### Films with (001) faces: calculated mean nearest-neighbour distance and density of states near the Fermi level

The following table gives calculated mean nearest-neighbour distance and density of states near the Fermi level for 9 films with (001) faces. The calculations used r2SCAN and were carried out in the unnamed plane-wave code.

```
crystal,crystal structure,film,mean nearest-neighbour distance (Å),DOS within 0.2 eV of the Fermi level (states/eV per atom)
TiC(001),rock salt,8.6 Å,2.120,0.161
AlGa3Pt2(001),–,"8 Å, Al at the surface",2.550,0.228
Ag2Au(001),–,"12 Å, Au at the surface",2.829,0.243
HfN(001),rock salt,11.3 Å,2.226,0.290
Ti6CN5(001),Cmmm,6.4 Å,2.065,0.387
AuSn4(001),Ccce,13.0 Å,2.783,0.407
PtSn4(001),Ccce,9.6 Å,2.694,0.446
Te(001),Pm-3m,12.8 Å,3.100,0.521
PaC2(001),I4/mmm,6.1 Å,1.653,1.302
```

The density of states near the Fermi level and the mean nearest-neighbour distance of these crystals do not follow each other in any clear way. Of the crystals listed, PaC2(001) has the highest density of states near the Fermi level (1.302 states/eV per atom) and TiC(001) has the lowest density of states near the Fermi level (0.161 states/eV per atom).